## Volume per atom, elastic constant C12 and elastic constant C44 of crystals that contain carbon

The volume per atom, elastic constant C12 and elastic constant C44 shown here for 9 crystals that contain carbon were obtained by calculation, with PBEsol as the method and the unnamed code as the program.

| crystal | volume per atom (Å³) | C12 (GPa) | C44 (GPa) |
|---|---|---|---|
| Ti4HgPbC2 (P-6m2) | 14.773 | 86.9 | 72.0 |
| Cs2PdC2 (P-3m1) | 28.284 | 18.0 | 4.1 |
| CrMoCN (P-6m2) | 8.983 | 189.4 | 273.2 |
| NbC (WC type) | 11.349 | 178.7 | 46.1 |
| HfTaNbC3 (P3m1) | 11.357 | 141.2 | 250.5 |
| TiNb2SiC4 (P3m1) | 12.688 | 139.7 | 58.9 |
| Mn2FeAs6C6 (P-31m) | 19.471 | 27.5 | 7.9 |
| Hf3TiC4 (P4/mmm) | 11.703 | 149.3 | 171.2 |
| ZrNbRuC (P-6m2) | 14.265 | 136.6 | 55.9 |

As a rule, though not a strict one, the crystals with a higher elastic constant C44 are those with a smaller volume per atom. The tendency does not always hold. For Ti4HgPbC2 the elastic constant C44 is 72.0 GPa, for NbC it is 46.1 GPa. The volume per atom of Ti4HgPbC2 is 14.773 Å³, which is larger than the 11.349 Å³ of NbC. No crystal in the table exceeds CrMoCN in elastic constant C44, which reaches 273.2 GPa there, and none falls below Cs2PdC2, at 4.1 GPa.